Computed Fermi velocity, bulk modulus and volume per atom for crystals that contain antimony

Listed below are 13 crystals that contain antimony together with their Fermi velocity, bulk modulus and volume per atom. These values were obtained from PBEsol calculations in VASP. The mean atomic mass is not a calculated result. It follows directly from the chemical formula.

```
crystal	mean atomic mass (u)	mean Fermi velocity (×10⁵ m/s)	bulk modulus (GPa)	volume per atom (Å³)
GaSb (rock salt)	95.7	11.76	65	23.14
GaInSbAs (P4mm)	95.3	8.18	46	25.22
In3Sb (Fm-3m)	116.6	10.62	48	26.07
InNiSb2 (P-4m2)	104.3	5.19	54	27.37
CoSb (NiAs type)	90.3	5.05	153	16.20
NaSbTe2 (P4/mmm)	100.0	3.51	44	29.28
AuPdSnSb (P3m1)	136.0	8.66	106	21.30
Cu2SnSb (P-6m2)	91.9	8.50	93	18.65
In2SbP (P4/mmm)	95.6	7.54	67	24.16
GaInSb2 (P4/mmm)	107.0	8.98	60	25.49
MoSb (WC type)	108.9	5.31	156	19.27
GaSb (I-4m2)	95.7	12.24	62	22.82
GaInSbP (P4mm)	84.3	8.84	50	23.76
```

The mean atomic mass and the Fermi velocity of these crystals do not appear to be related in any clear way. Of the crystals in the table, GaSb (I-4m2) has the highest Fermi velocity, at 12.24 ×10⁵ m/s, and NaSbTe2 has the lowest, at 3.51 ×10⁵ m/s.